MACE-MPA-0 calculations with MACE 0.3.16 were performed for 16 nickel-doped crystals, and the resulting substitution energy and distance to the site's neighbours are given in the table.

\begin{tabular}{lrrrr}
\hline
crystal & crystal structure & defect & substitution energy (eV) & mean distance to neighbours (Å) \\
\hline
FePt3 & P4/mmm & Ni-doped, cell of 32 atoms & 0.521 & 2.77 \\
TiPt3 & Cu3Au type & Ni-doped, cell of 32 atoms & 0.399 & 2.74 \\
PtIrMo6 & Pm-3 & Ni-doped, cell of 32 atoms & 0.713 & 2.74 \\
Ru & fcc & Ni-doped, cell of 27 atoms & 0.191 & 2.71 \\
Zn & hcp & Ni-doped, cell of 36 atoms & -0.634 & 2.68 \\
CaPd2 & cubic Laves & Ni-doped, cell of 24 atoms & 0.633 & 2.63 \\
Al4RhRu3 & Im-3m & Ni-doped, cell of 32 atoms & 0.736 & 2.60 \\
TiTaSi4 & C2/m & Ni-doped, cell of 36 atoms & 0.004 & 2.58 \\
Fe & fcc & Ni-doped, cell of 27 atoms & 0.062 & 2.51 \\
YGa5Co & P4/mmm & Ni-doped, cell of 28 atoms & -0.043 & 2.51 \\
Co & hcp & Ni-doped, cell of 36 atoms & -0.015 & 2.49 \\
AlCo & CsCl type & Ni-doped, cell of 32 atoms & -0.023 & 2.48 \\
AlAs & zinc blende & Ni-doped, cell of 32 atoms & 1.573 & 2.31 \\
HfCo2Si2 & I4/mmm & Ni-doped, cell of 25 atoms & -0.009 & 2.26 \\
VMoN2 & P6\_3/mmc & Ni-doped, cell of 32 atoms & 2.454 & 2.12 \\
C & diamond & Ni-doped, cell of 54 atoms & 5.703 & 1.78 \\
\hline
\end{tabular}

The largest distance to the site's neighbours is found for Ni-doped FePt3 (2.77 Å), the smallest for Ni-doped C (1.78 Å). The distance to the site's neighbours and the substitution energy of the listed crystals do not appear to be correlated in any clear way. A mean distance to the site's neighbours of 2.75 Å is found for the 3 crystals that contain platinum, and of 2.44 Å for the others.